# Computed maximum shift of a host atom, defect formation energy and outward shift of the neighbours across point defects in crystals that contain oxygen

Below are 8 point defects in crystals that contain oxygen with their maximum shift of a host atom, defect formation energy and outward shift of the neighbours, as calculated in SevenNet 0.13.0 with SevenNet-0.

```
crystal    crystal structure                                                               defect  max. shift of a host atom (Å)  defect formation energy (eV)  mean outward shift of neighbours (Å)
ScAl2GaO6                 R3                                  Al-on-Ga antisite, cell of 40 atoms                           0.07                          −2.8                                 −0.06
AlGa3O6                   R3                                  Ga-on-Al antisite, cell of 40 atoms                           0.07                           3.0                                  0.06
Sc2AlGaO6                 R3                    Ga-on-Sc antisite (site 1 of 2), cell of 40 atoms                           0.11                           4.1                                 −0.06
HfCdO3                   R3c                                          O vacancy, cell of 69 atoms                           0.29                           4.5                                  0.15
ZnCdO2                  P3m1                           Zn vacancy (site 2 of 2), cell of 31 atoms                           0.37                           4.9                                  0.29
MgSb2O6             P4_2/mnm                                  Sb-on-Mg antisite, cell of 36 atoms                           0.15                           5.7                                  0.10
Zr3HfO8                 Pmm2                            O vacancy (site 3 of 6), cell of 23 atoms                           0.15                           6.0                                 −0.03
ZrHfO4                 P-4m2  Zr vacancy, +1% biaxial strain in the (001) plane, cell of 23 atoms                           0.36                          15.3                                  0.33
```

Crystals that contain gallium (3 of them) have a mean outward shift of the neighbours of −0.02 Å, compared with 0.17 Å for the others. There is a rough trend that the maximum shift of a host atom is larger where the outward shift of the neighbours is larger. The Ga-on-Al antisite in AlGa3O6 and the Ga-on-Sc antisite in Sc2AlGaO6 go the other way. Although the outward shift of the neighbours of the Ga-on-Al antisite in AlGa3O6 (0.06 Å) is larger than that of the Ga-on-Sc antisite in Sc2AlGaO6 (−0.06 Å), the maximum shift of a host atom of the Ga-on-Al antisite in AlGa3O6 (0.07 Å) is smaller than that of the Ga-on-Sc antisite in Sc2AlGaO6 (0.11 Å).

The defect energies refer to neutral defects, with atoms taken from or given to the pure elements.